**Table of density and formation energy for crystals that contain carbon**

The table lists the density and formation energy of 10 crystals that contain carbon, as calculated with PBEsol in VASP 6.6.1.

| crystal | structure | density (g/cm³) | formation energy (eV/atom) |
|---|---|---|---|
| Si3Sn2C | P321 | 4.6 | 0.21 |
| HfSi5Ge3C3 | Pm | 5.2 | 0.20 |
| TiNbAlC | R3m | 5.3 | -0.64 |
| Ga2CS | P6_3/mmc | 5.9 | 0.26 |
| La6ZnAlC2 | P4/mmm | 5.9 | -0.11 |
| Ga2In3Tl3C6 | Pm | 8.3 | 1.15 |
| LiTlC | half-Heusler | 8.8 | 0.76 |
| Hf2Nb2CN3 | R-3m | 11.1 | -1.38 |
| In2W2BC | Amm2 | 11.8 | 0.34 |
| Hf4VC5 | R-3m | 11.9 | -0.88 |

With 11.9 g/cm³, the density of Hf4VC5 is the highest in the table. That of Si3Sn2C, 4.6 g/cm³, is the lowest. The density shows no clear dependence on the formation energy among these crystals.